Calculated change in volume per atom and distance to the site's neighbours of point defects in crystals that contain selenium

This table gives the change in volume per atom and distance to the site's neighbours of 9 point defects in crystals that contain selenium. All values were calculated with PET-OMAD-S using UPET.

| crystal | crystal structure | defect | change in volume (%) | mean distance to neighbours (Å) |
|---|---|---|---|---|
| Cu3SbSe4 | Pmn2_1 | P-doped, cell of 32 atoms | −1.113 | 2.285 |
| Cd3HgTe3Se | R3m | P-doped, cell of 32 atoms | −0.964 | 2.482 |
| Pb2SeS | R-3m | 14.3% P | −0.429 | 2.884 |
| Ta4GaSe8 | F-43m | 6.25% Nb | 0.066 | 2.763 |
| Cd3SeS2 | I4/mmm | 10% As | 0.852 | 2.763 |
| SnSe | rock salt | 25% Bi | 1.770 | 2.991 |
| ZnCu2SiSe4 | I-4 | In-doped, cell of 32 atoms | 2.006 | 2.606 |
| Cu2TeSe | P3m1 | 16.7% Cl | 2.582 | 2.617 |
| InCuSe2 | I-42d | 25% W | 5.663 | 2.378 |

- Of the crystals in the table, InCuSe2 with 25% W has the largest change in volume per atom (5.663 %) and P-doped Cu3SbSe4 the smallest (−1.113 %).
- For these crystals, knowing the change in volume per atom says little about the distance to the site's neighbours.
- The mean change in volume per atom is 2.284 % among the 4 crystals that contain copper and 0.259 % among the others.